**Films that contain chlorine: electron affinity and minimum direct gap**

What follows is a table of electron affinity and minimum direct gap for 9 films that contain chlorine, computed with LDA in SIESTA 5.4.2. Before these runs, all structures were relaxed with PBEsol.

```json
[
  {"crystal": "K4NaCl5(010)", "crystal structure": "Immm", "film": "6.2 Å", "electron affinity (eV)": 1.069, "minimum direct gap (eV)": 5.16},
  {"crystal": "K3Na2Cl5(100)", "crystal structure": "Immm", "film": "8.3 Å", "electron affinity (eV)": 1.426, "minimum direct gap (eV)": 4.29},
  {"crystal": "NaAgBrCl(11-20)", "crystal structure": "R3m", "film": "8.1 Å", "electron affinity (eV)": 3.303, "minimum direct gap (eV)": 2.45},
  {"crystal": "Mg3ClF5(110)", "crystal structure": "–", "film": "10 Å, Cl at the surface", "electron affinity (eV)": 4.055, "minimum direct gap (eV)": 2.47},
  {"crystal": "AgBi2S3Cl(010)", "crystal structure": "P2_1/m", "film": "4.0 Å", "electron affinity (eV)": 4.066, "minimum direct gap (eV)": 1.47},
  {"crystal": "Cs2Ga2Br3Cl3(110)", "crystal structure": "Fmm2", "film": "15.0 Å", "electron affinity (eV)": 4.639, "minimum direct gap (eV)": 1.13},
  {"crystal": "Ga2AsCl(100)", "crystal structure": "Pmn2_1", "film": "6.0 Å", "electron affinity (eV)": 4.807, "minimum direct gap (eV)": 1.04},
  {"crystal": "TlBiCl4(010)", "crystal structure": "Cmmm", "film": "10.1 Å", "electron affinity (eV)": 4.827, "minimum direct gap (eV)": 1.91},
  {"crystal": "Ge3Cl(111)", "crystal structure": "–", "film": "10 Å, H-capped, Cl at the surface", "electron affinity (eV)": 5.678, "minimum direct gap (eV)": 0.27}
]
```

Crystals with a larger electron affinity mostly have a smaller minimum direct gap, though not in every case. Against the tendency, TlBiCl4(010) and Cs2Ga2Br3Cl3(110) stand the other way round in minimum direct gap: TlBiCl4(010) has the larger electron affinity (4.827 eV vs. 4.639 eV), but a minimum direct gap of 1.91 eV, which is larger than 1.13 eV.